**Computed band gap, electron affinity and ionisation energy of films that contain oxygen**

The table lists 14 films that contain oxygen with their band gap, electron affinity and ionisation energy. We calculated these values with PBE, using CP2K. The geometries come from an earlier relaxation with PBEsol.

```
crystal         crystal structure    film  band gap (eV)  electron affinity (eV)  ionisation energy (eV)
SnSiO4(100)                Pmn2_1   5.9 Å            1.4                    6.23                     7.6
SnO2(0001)                 P3_221   6.3 Å            1.6                    6.16                     7.7
CdSnO3(001)                  Pnma   8.2 Å            0.7                    5.89                     6.6
SiGeO4(010)                    Pc  14.1 Å            2.9                    5.13                     8.0
ZrGeO4(100)                 I-4m2   3.8 Å            3.3                    4.44                     7.7
Cu2O(111)                   Pn-3m  12.2 Å            0.5                    4.30                     4.8
ZrHfO4(100)                  P2_1  10.1 Å            3.4                    3.75                     7.2
Sc2O3(0001)                 P-3m1   5.6 Å            3.9                    3.20                     7.1
RbAuO2(100)                  Cmcm   7.1 Å            0.8                    2.87                     3.7
LiAlO2(001)              P4_12_12   6.3 Å            3.9                    2.58                     6.4
Mg4ZnO5(110)                 I4/m   9.4 Å            2.4                    2.39                     4.8
SrHfO3(001)                  Pnma   8.6 Å            3.6                    2.10                     5.7
SrCa3O4(11-20)               R-3m   3.4 Å            2.3                    1.22                     3.6
YNbO4(001)                   P2_1  15.8 Å            2.6                    0.90                     3.5
```

Among these crystals, the ionisation energy is highest for SiGeO4(010) (8.0 eV). It is lowest for YNbO4(001) (3.5 eV). In most cases, the crystals with a higher ionisation energy also have a larger electron affinity. An exception appears for SiGeO4(010) and SnSiO4(100). Their ionisation energies are 8.0 eV and 7.6 eV, so the ionisation energy of SiGeO4(010) is higher. Their electron affinities are 5.13 eV and 6.23 eV, so the electron affinity of SiGeO4(010) is smaller. Averaged over the 3 crystals that contain tin, the ionisation energy is 7.3 eV. The other crystals give a mean of 5.7 eV.